This page collects calculated values of maximum atomic spin moment and maximum gap near the Fermi level for 6 point defects in crystals that contain germanium. All calculations were carried out in SIESTA with vdW-DF-C09. The geometries were taken from an earlier relaxation performed with PBE.

| crystal | crystal structure | defect | max. spin moment of an atom (μB) | max. gap near the Fermi level (eV) |
|---|---|---|---|---|
| Si2GeO6 | C2 | Ga-doped, cell of 36 atoms | 0.174 | 4.1 |
| SiGeO4 | C222_1 | F interstitial, cell of 25 atoms | 0.242 | 3.8 |
| SiGeN2O | Cm | B-doped, cell of 30 atoms | 0.257 | 3.1 |
| Si2GeN4 | Pm | S-doped, cell of 28 atoms | 0.339 | 1.5 |
| GeSn3O8 | Cmmm | Sn vacancy (site 1 of 2), cell of 23 atoms | 0.711 | 0.5 |
| Ge2N2O | Cmc2_1 | Ge vacancy, cell of 29 atoms | 0.903 | 1.5 |

The maximum gaps near the Fermi level range from 0.5 eV for the Sn vacancy in GeSn3O8 to 4.1 eV for Ga-doped Si2GeO6. Taken as a whole, the entries with a larger maximum gap near the Fermi level show a smaller maximum atomic spin moment in most cases. The trend does not hold for the Ge vacancy in Ge2N2O and the Sn vacancy in GeSn3O8. Although the maximum gap near the Fermi level of the Ge vacancy in Ge2N2O is larger (1.5 eV compared with 0.5 eV), its maximum atomic spin moment of 0.903 μB is larger than the 0.711 μB of the Sn vacancy in GeSn3O8.